## Crystals that contain silicon and their calculated density, mean nearest-neighbour distance and effective hole mass

The table below lists the density, mean nearest-neighbour distance and effective hole mass of 12 crystals that contain silicon. All values were calculated with r2SCAN in VASP 6.6.1.

\begin{tabular}{lrrrr}
\hline
crystal & structure & density (g/cm³) & mean nearest-neighbour distance (Å) & hole mass (mₑ) \\
\hline
Sc2AlInSi4O14 & C2 & 3.8 & 1.7016 & 2.692 \\
SiGeSn2O8 & I-4m2 & 5.8 & 1.7539 & 2.714 \\
ThSiO4 & I4\_1/amd & 6.7 & 1.7613 & 1.282 \\
SnSiO4 & I4\_1md & 5.8 & 1.8075 & 1.412 \\
Zr3Si3N8 & P31c & 4.1 & 1.8228 & 1.151 \\
MgZnSiGeN4 & P1 & 4.7 & 1.8443 & 1.356 \\
SnSiO4 & Pmn2\_1 & 5.9 & 1.8559 & 1.556 \\
Zn2SiSnN4 & Pc & 5.9 & 1.8570 & 0.915 \\
Si5PbC6 & P31m & 5.1 & 1.9116 & 0.619 \\
ZrSi4C5 & R3m & 3.8 & 1.9150 & 0.372 \\
Tl2SiF6 & Fm-3m & 6.1 & 1.9922 & 1.187 \\
Ag2HgSiSe3O & Cm & 6.2 & 2.1658 & 0.582 \\
\hline
\end{tabular}

Of all crystals in the table, Ag2HgSiSe3O has the largest mean nearest-neighbour distance, at 2.1658 Å, and Sc2AlInSi4O14 the smallest, at 1.7016 Å. In most pairs of crystals, the one with the larger effective hole mass has the smaller mean nearest-neighbour distance. The tendency does not hold for SnSiO4 (Pmn2_1) compared with ThSiO4. With 1.556 mₑ its effective hole mass is larger than the 1.282 mₑ of ThSiO4, while its mean nearest-neighbour distance of 1.8559 Å is larger than 1.7613 Å.